### Table: outward shift of the neighbours, maximum shift of a host atom and gap between filled and empty levels for point defects in crystals that contain selenium

Runs with r2SCAN+D3(BJ) in VASP 6.6.1 give the outward shift of the neighbours, maximum shift of a host atom and gap between filled and empty levels of 8 point defects in crystals that contain selenium shown below.

| crystal | crystal structure | defect | mean outward shift of neighbours (Å) | max. shift of a host atom (Å) | gap between filled and empty levels (eV) |
|---|---|---|---|---|---|
| Hf2Se3S | P3m1 | Se-on-S antisite, cell of 24 atoms | 0.03 | 0.031 | 0.733 |
| ZrSnSeS3 | P3m1 | Se-on-Sn antisite, cell of 24 atoms | -0.01 | 0.047 | 1.049 |
| HfPtSnSe6 | P3m1 | Hf vacancy, cell of 35 atoms | -0.01 | 0.225 | 0.000 |
| AlPSe4 | I222 | Se-on-P antisite, cell of 36 atoms | 0.22 | 0.324 | 0.341 |
| Sn2SeS3 | P3m1 | Se vacancy, cell of 23 atoms | 0.00 | 0.624 | 0.416 |
| GeSn2Se6 | P-31m | Sn-on-Se antisite, cell of 27 atoms | 0.22 | 0.723 | 0.000 |
| GaInSe2 | R3m | Ga vacancy, cell of 27 atoms | -0.54 | 1.192 | 0.000 |
| Sb4Se3S3 | Pm | Sb vacancy (next to 3 S and 3 Se), cell of 39 atoms | -0.25 | 1.952 | 0.000 |

Of the crystals listed, 4 contain sulfur. Their mean gap between filled and empty levels is 0.549 eV, that of the others 0.085 eV. Sorting by gap between filled and empty levels roughly reverses the order by maximum shift of a host atom: the larger the gap between filled and empty levels, the smaller the maximum shift of a host atom, on the whole. Compare the Se vacancy in Sn2SeS3 with the Hf vacancy in HfPtSnSe6: the gap between filled and empty levels of the Se vacancy in Sn2SeS3 is larger at 0.416 eV (against 0.000 eV), but its maximum shift of a host atom of 0.624 Å is larger than the 0.225 Å of the Hf vacancy in HfPtSnSe6.